# Calculated basal-plane Drude plasma energy, density of states near the Fermi level and c-axis product of resistivity and mean free path of crystals of space group R-3m

The basal-plane Drude plasma energy, density of states near the Fermi level and c-axis product of resistivity and mean free path of 6 crystals of space group R-3m were calculated with PBE by means of VASP 6.6.1. The values are reported in the table below.

| crystal | basal-plane Drude plasma energy (eV) | DOS within 0.2 eV of the Fermi level (states/eV per atom) | c-axis product of resistivity and mean free path (×10⁻¹⁶ Ω m²) |
|---|---|---|---|
| Ni3O2 | 2.923 | 0.968 | 20.356 |
| HfTiC2 | 3.511 | 0.149 | 23.436 |
| ZrTaGe2 | 4.098 | 0.553 | 14.642 |
| HfCrC2 | 4.367 | 0.631 | 10.347 |
| AlCo | 5.436 | 0.883 | 14.704 |
| FePd | 6.645 | 0.920 | 11.992 |

The density of states near the Fermi level and the basal-plane Drude plasma energy do not appear to be related in any clear way for the crystals listed here. At one end of the range lies Ni3O2, with a density of states near the Fermi level of 0.968 states/eV per atom, and at the other end lies HfTiC2, with a density of states near the Fermi level of 0.149 states/eV per atom.